Computed formation energy, band gap, mean nearest-neighbour distance and effective electron mass for crystals that contain magnesium

Calculated values of the formation energy, band gap, mean nearest-neighbour distance and effective electron mass for 13 crystals that contain magnesium are summarized below. The calculations used LDA as implemented in CP2K.

| crystal | structure | formation energy (eV/atom) | band gap (eV) | mean nearest-neighbour distance (Å) | electron mass (mₑ) |
|---|---|---|---|---|---|
| MgSiAs2 | I-42d | -0.29 | 1.40 | 2.4091 | 0.33 |
| MgCuAgSiSe4 | I-4 | -0.47 | 0.59 | 2.3751 | 0.09 |
| MgZn2CdTe4 | Pm | -0.48 | 1.03 | 2.6571 | 0.09 |
| Mg3Hg2Te3S2 | Cm | -0.66 | 0.47 | 2.5949 | 0.10 |
| CaMg5N4 | C2 | -0.86 | 1.14 | 2.1056 | 0.17 |
| Mg6CdTe4Se3 | R3m | -0.88 | 1.06 | 2.6573 | 0.16 |
| CaMgGaAgSe4 | I-4 | -0.91 | 1.25 | 2.4997 | 0.15 |
| Mg3Cd2Se2S3 | R3m | -1.03 | 1.59 | 2.4765 | 0.16 |
| MgZn2CdO4 | P1 | -1.73 | 0.78 | 1.9606 | 0.17 |
| MgSnO3 | R-3 | -2.28 | 2.88 | 2.0166 | 0.29 |
| CaMgSiCO6 | R3 | -2.60 | 4.25 | 1.5716 | 0.75 |
| MgZnF4 | I4_1md | -3.06 | 4.44 | 1.9782 | 0.48 |
| Ca2Mg2OF6 | Pmmn | -3.69 | 4.47 | 2.0753 | 0.50 |

The values of the mean nearest-neighbour distance span a range between CaMgSiCO6, at 1.5716 Å, and Mg6CdTe4Se3, at 2.6573 Å. Crystals with a larger mean nearest-neighbour distance tend to have a smaller effective electron mass, although the trend is not strict.

An example that departs from the trend is Mg6CdTe4Se3. Its mean nearest-neighbour distance of 2.6573 Å lies above the 2.3751 Å of MgCuAgSiSe4, yet its effective electron mass is larger: 0.16 mₑ against 0.09 mₑ. For CaMg5N4 and Ca2Mg2OF6, the mean nearest-neighbour distance is nearly the same, 2.1056 Å and 2.0753 Å, whereas the effective electron mass differs clearly, 0.17 mₑ compared with 0.50 mₑ.

These results do not indicate whether the crystals can all be made. Some of them have so far existed only on paper.